For 10 crystals with the rock-salt structure I computed the volume per atom and shear modulus with optPBE-vdW in VASP, and the results are collected in the table below. The mean atomic mass column comes straight from the chemical formula rather than from the calculations.

| crystal | mean atomic mass (u) | volume per atom (Å³) | shear modulus (GPa) |
|---|---|---|---|
| BeO | 12.51 | 6.127 | 134.66 |
| CO | 14.00 | 8.067 | 114.59 |
| VN | 32.47 | 8.819 | 160.21 |
| MgO | 20.15 | 9.560 | 124.53 |
| TiN | 30.94 | 9.669 | 182.33 |
| CdO | 64.20 | 13.743 | 46.10 |
| CaO | 28.04 | 14.153 | 76.40 |
| SrO | 51.81 | 17.637 | 57.32 |
| PbO | 111.60 | 18.378 | 38.40 |
| BaO | 76.66 | 21.660 | 36.71 |

The volume per atom and the shear modulus broadly run against each other here: where the first is larger, the second is usually lower. This does not hold for TiN and CO: the volume per atom of TiN is larger (9.669 Å³ compared with 8.067 Å³), but its shear modulus is higher, 182.33 GPa against 114.59 GPa. The shear modulus is highest for TiN, at 182.33 GPa, and lowest for BaO, at 36.71 GPa. The shear modulus decreases monotonically through BeO 134.66 GPa, MgO 124.53 GPa, CaO 76.40 GPa, SrO 57.32 GPa, BaO 36.71 GPa, which differ only by one element moving down its group.